### Crystals that contain yttrium: band gaps

The table lists band gaps for 10 crystals that contain yttrium, calculated with r2SCAN+rVV10 in VASP. All structures were first relaxed with PBEsol and then used as input. The column for mean atomic mass is computed from the formula alone.

| crystal | structure | mean atomic mass (u) | band gap (eV) |
|---|---|---|---|
| Y3ScO6 | P-3m1 | 41 | 3.806 |
| YAlGaN3 | Cc | 38 | 2.792 |
| KYS2 | R-3m | 48 | 2.661 |
| YAlIn2N4 | Pm | 50 | 0.784 |
| Y6ScGaN8 | C2/m | 48 | 0.714 |
| YIr | CsCl type | 141 | 0.000 |
| YZnPt | I4mm | 116 | 0.000 |
| LuY3Mg2 | C2 | 82 | 0.000 |
| Y4SbP3 | Pm-3m | 71 | 0.000 |
| YPt | Pnma | 142 | 0.000 |

Where the band gap is larger, the mean atomic mass is usually lower. Y3ScO6 and YAlGaN3 do not follow this tendency. Y3ScO6 has the larger band gap (3.806 eV against 2.792 eV), but its mean atomic mass is higher (41 u against 38 u).